The table below lists elastic constant C11, Poisson's ratio, elastic constant C12 and transverse speed of sound for 17 crystals of two elements, all calculated with MACE-MPA-0 in MACE.

```
crystal	structure	C11 (GPa)	Poisson's ratio	C12 (GPa)	transverse speed of sound (km/s)
ScCo5	P6/mmm	253	0.32	121	3.060
PtSb	NiAs type	160	0.38	105	1.589
MoSn2	I4/mmm	131	0.32	98	2.115
CdCo	P6/mmm	146	0.34	96	1.964
NiSb	NiAs type	186	0.28	90	2.605
PtS	P4_2/mmc	161	0.40	59	1.655
GaP	wurtzite	134	0.28	56	3.252
YSn3	Cu3Au type	73	0.36	54	1.606
TiGa	P4/mmm	208	0.26	53	3.387
PdSe2	Pa-3	101	0.34	53	1.856
SiGe	wurtzite	139	0.25	52	3.485
MgS	rock salt	132	0.23	46	4.322
LaZn	CsCl type	61	0.29	35	1.855
CaAl2	cubic Laves	110	0.21	30	4.085
La3Pb	Cu3Au type	54	0.26	30	1.630
AgTe3	Im-3m	101	0.32	20	1.661
YBi	rock salt	121	0.25	17	1.985
```

Roughly speaking, Poisson's ratio runs against transverse speed of sound: a higher transverse speed of sound mostly goes with a lower Poisson's ratio. ScCo5 and La3Pb don't fit this. The transverse speed of sound of ScCo5 is higher (3.060 km/s vs. 1.630 km/s), but its Poisson's ratio of 0.32 is higher than the 0.26 of La3Pb. GaP and YBi are another exception: GaP has the higher transverse speed of sound (3.252 km/s against 1.985 km/s), yet its Poisson's ratio is higher than that of YBi (0.28 against 0.25).